**Calculated density, formation energy and band gap of crystals that contain selenium**

The following table holds calculated values of the density, formation energy and band gap for 15 crystals that contain selenium. The calculations were done with PBEsol in SIESTA 5.4.2.

<table>
<tr><th>crystal</th><th>density (g/cm³)</th><th>formation energy (eV/atom)</th><th>band gap (eV)</th></tr>
<tr><td>Ba2GeTeSe2S (Pm)</td><td>5.042</td><td>-1.3880</td><td>0.89</td></tr>
<tr><td>Ba4Ge2Te3Se4S (Pm)</td><td>5.250</td><td>-1.3435</td><td>0.79</td></tr>
<tr><td>Mg3Te2Se (Immm)</td><td>4.623</td><td>-0.9853</td><td>0.47</td></tr>
<tr><td>Mg3ZnCd2Se3S3 (Cm)</td><td>3.897</td><td>-0.9676</td><td>1.72</td></tr>
<tr><td>Mg2HgSe2S (Cmc2_1)</td><td>4.643</td><td>-0.9577</td><td>1.61</td></tr>
<tr><td>CaZnCdSe3 (P3m1)</td><td>4.537</td><td>-0.9016</td><td>1.09</td></tr>
<tr><td>Mg3Zn2CdSe6 (P3m1)</td><td>4.253</td><td>-0.8936</td><td>1.32</td></tr>
<tr><td>NaLiNb2Se6 (R3)</td><td>4.962</td><td>-0.7566</td><td>0.43</td></tr>
<tr><td>Cd6TeSe4S (P3m1)</td><td>5.539</td><td>-0.5117</td><td>0.00</td></tr>
<tr><td>Sn2TeSe (P4/mmm)</td><td>6.259</td><td>-0.3703</td><td>0.00</td></tr>
<tr><td>Mn2CrSe3 (C2/m)</td><td>6.136</td><td>-0.3623</td><td>0.00</td></tr>
<tr><td>Ge4SnSe3S2 (R-3m)</td><td>5.353</td><td>-0.3402</td><td>0.00</td></tr>
<tr><td>Ge2SeS (R-3m)</td><td>5.094</td><td>-0.3166</td><td>0.00</td></tr>
<tr><td>GeSn2Te2Se (P3m1)</td><td>6.257</td><td>-0.2920</td><td>0.21</td></tr>
<tr><td>Ga2SiSe (I-42d)</td><td>4.356</td><td>-0.2416</td><td>0.97</td></tr>
</table>

A tendency can be seen for the density to be lower where the band gap is larger. An exception is seen with Mg2HgSe2S and Ga2SiSe: Mg2HgSe2S has the larger band gap (1.61 eV against 0.97 eV), yet its density (4.643 g/cm³) is higher than that of Ga2SiSe (4.356 g/cm³).

Another case of this kind is given by GeSn2Te2Se and Ge4SnSe3S2. The band gap of GeSn2Te2Se is larger, at 0.21 eV against 0.00 eV, but the density of GeSn2Te2Se is higher, with 6.257 g/cm³ compared with 5.353 g/cm³ for Ge4SnSe3S2. The highest density in the table is found for Sn2TeSe (6.259 g/cm³), and the lowest for Mg3ZnCd2Se3S3 (3.897 g/cm³).